For 14 crystals that contain calcium I calculated the band gap, mean nearest-neighbour distance and density of states near the Fermi level with PBE, using VASP. The results are in the table. I took the mean atomic mass directly from the formula, as it did not come out of the calculations.

| crystal | structure | mean atomic mass (u) | band gap (eV) | mean nearest-neighbour distance (Å) | DOS within 0.2 eV of the Fermi level (states/eV per atom) |
|---|---|---|---|---|---|
| CaZrIn3Sn3 | P4mm | 103.99 | 0.000 | 3.2117 | 0.5 |
| SrCaFe2O6 | P4/mmm | 33.54 | 0.000 | 2.0575 | 0.2 |
| Ca3SiGe5 | R3 | 56.83 | 0.000 | 2.6887 | 0.1 |
| BaCaNb2O6 | P4mm | 45.92 | 0.000 | 2.1682 | 0.3 |
| CaCd2Ag4Sn | R-3m | 101.89 | 0.000 | 2.9463 | 0.4 |
| Ca2LiOsO6 | Fm-3m | 37.33 | 0.000 | 2.0680 | 0.4 |
| Ca2CdGe | Fmmm | 66.30 | 0.000 | 3.1911 | 0.3 |
| Ca2LiInO4 | P4/mmm | 33.24 | 0.000 | 2.1564 | 0.1 |
| CaFe2P2 | I4/mmm | 42.74 | 0.000 | 2.3700 | 0.4 |
| Ca2TaSbO6 | P4/mmm | 47.89 | 0.000 | 2.2014 | 0.1 |
| Ca2NbRuO6 | I4/m | 37.01 | 0.000 | 2.0854 | 0.4 |
| CaY6Au | P-6m2 | 96.31 | 0.000 | 3.4277 | 1.9 |
| CaCu2 | I4/mmm | 55.72 | 0.000 | 2.6718 | 0.4 |
| CaMnSi | P4/nmm | 41.03 | 0.000 | 2.6001 | 0.7 |

Crystals with a higher mean atomic mass mostly had a larger mean nearest-neighbour distance as well. This did not hold for BaCaNb2O6 compared with CaMnSi. With a higher mean atomic mass of 45.92 u against 41.03 u, BaCaNb2O6 still had a smaller mean nearest-neighbour distance, 2.1682 Å against 2.6001 Å. I found a further exception in Ca2LiOsO6 compared with Ca2LiInO4. The mean atomic mass of Ca2LiOsO6 was higher (37.33 u vs. 33.24 u), but the mean nearest-neighbour distance of Ca2LiOsO6 was smaller (2.0680 Å vs. 2.1564 Å).